### Results for crystals of the WC type: mean nearest-neighbour distance, Fermi velocity and lattice parameter c

We computed mean nearest-neighbour distance, Fermi velocity and lattice parameter c with PBE in VASP 6.6.1 for 9 crystals of the WC type, and the table gives the results.

```
crystal  mean nearest-neighbour distance (Å)  mean Fermi velocity (×10⁵ m/s)  c (Å)
CrC                                    2.038                             3.6  2.623
GaN                                    2.185                             5.0  2.686
ZrN                                    2.327                             3.1  2.920
LiPd                                   2.632                             7.4  4.158
NiAg                                   2.727                             2.9  4.448
AlW                                    2.768                             6.2  4.449
TiV                                    2.785                             2.4  4.608
LiCd                                   2.991                             9.5  4.794
ZrAl                                   3.035                             3.5  4.928
```

Looking at the Fermi velocity, LiCd sits at the top with 9.5 ×10⁵ m/s, while TiV is at the bottom with 2.4 ×10⁵ m/s. For these crystals, the lattice parameter c does not follow the Fermi velocity in any consistent way.